The minimum direct gaps of crystals that contain indium

This table brings together 12 crystals that contain indium and reports their minimum direct gaps, which we compute with LDA in GPAW. A prior relaxation with r2SCAN supplies the crystal structures for these calculations. The formula alone determines the mean atomic mass, so this column is not a calculated result.

```
crystal           minimum direct gap (eV)  mean atomic mass (u)
Al7InN8 (P-3m1)                     3.829                    26
ScInO3 (R32)                        3.049                    42
ScInO3 (R3m)                        2.174                    42
ZnAlInO4 (Imma)                     2.133                    39
Sc2GaInS6 (R3)                      1.516                    47
AlInCdTe2S2 (C2)                    0.971                    82
Ga5InN6 (P3m1)                      0.853                    46
AlIn3B2N6 (Cm)                      0.780                    40
GaInP2 (P-4m2)                      0.768                    62
InTlSe2 (I4/mcm)                    0.489                   119
Sc2In2P3F3 (C2)                     0.449                    47
InAlSb2 (R3m)                       0.183                    96
```

On the whole, the mean atomic mass falls as the minimum direct gap rises: where the minimum direct gap is larger, the mean atomic mass is mostly lower. Sc2GaInS6 and AlIn3B2N6 run against this trend: Sc2GaInS6 has the larger minimum direct gap (1.516 eV against 0.780 eV), yet its mean atomic mass is higher, 47 u against 40 u. We also find the reverse behaviour for AlInCdTe2S2 and Sc2In2P3F3: the minimum direct gap of AlInCdTe2S2 (0.971 eV) is larger than that of Sc2In2P3F3 (0.449 eV), but the mean atomic mass of AlInCdTe2S2 (82 u) is higher than that of Sc2In2P3F3 (47 u). At the top of the range in minimum direct gap stands Al7InN8 with 3.829 eV. At the bottom stands InAlSb2 with 0.183 eV.